## Computed gap between filled and empty levels and change in volume per atom for point defects in crystals that contain oxygen

Using SG4 in VASP 6.6.1, we calculated the gap between filled and empty levels and change in volume per atom of 13 point defects in crystals that contain oxygen, and the results are listed below.

| crystal | crystal structure | defect | gap between filled and empty levels (eV) | change in volume (%) |
|---|---|---|---|---|
| Ta2O5 | Pmmn | 25% Sn | 0.000 | 2.386 |
| Ca3SnO | Pm-3m | Ge-doped, cell of 40 atoms | 0.000 | −0.812 |
| ZnO | zinc blende | 25% H | 0.000 | −1.916 |
| BaTiO3 | Amm2 | Lu-doped, cell of 40 atoms | 0.000 | −1.961 |
| SrSiO3 | cubic perovskite | Bi-doped, cell of 40 atoms | 0.000 | 16.482 |
| Sr3SiO | Imma | Sn-doped, cell of 40 atoms | 0.074 | 0.796 |
| PbTiO3 | P4mm | Si-doped, cell of 40 atoms | 0.378 | 1.906 |
| ZnSnO3 | R3c | Ge-doped, cell of 40 atoms | 1.218 | −1.896 |
| SrSnO3 | Imma | Ge-doped, cell of 30 atoms | 1.687 | −2.732 |
| Al2O3 | R-3c | Co-doped, cell of 70 atoms | 1.884 | −0.042 |
| ZrO2 | P2_1/c | Ce-doped, cell of 24 atoms | 2.087 | 2.814 |
| LiNbO3 | R3c | H-doped, cell of 70 atoms | 3.348 | 0.206 |
| ZrSiO4 | I4_1/amd | Ge-doped, cell of 36 atoms | 4.694 | 1.279 |

No clear pattern connects change in volume per atom with gap between filled and empty levels across the table.